**Crystals of space group Cc: calculated mean nearest-neighbour distance and formation energy**

The table lists the mean nearest-neighbour distance and formation energy of 8 crystals of space group Cc, as calculated with PET-OMat-S in UPET 0.3.1.

| crystal | mean nearest-neighbour distance (Å) | formation energy (eV/atom) |
|---|---|---|
| InSbTe3 | 2.84 | −0.141 |
| AlGa2Sb3 | 2.69 | −0.142 |
| Ga3As2P | 2.42 | −0.358 |
| Al3BP4 | 2.18 | −0.426 |
| AlGa2P3 | 2.38 | −0.485 |
| MgCd2Se3 | 2.63 | −0.833 |
| HfSi2N4 | 1.77 | −1.171 |
| ZrHf3N2 | 2.24 | −1.306 |

Crystals with a higher formation energy tend to have a larger mean nearest-neighbour distance as well. Against the trend, a higher formation energy is found for Al3BP4 than for MgCd2Se3 (−0.426 eV/atom and −0.833 eV/atom), whereas the mean nearest-neighbour distance of Al3BP4 is smaller: 2.18 Å, compared with 2.63 Å.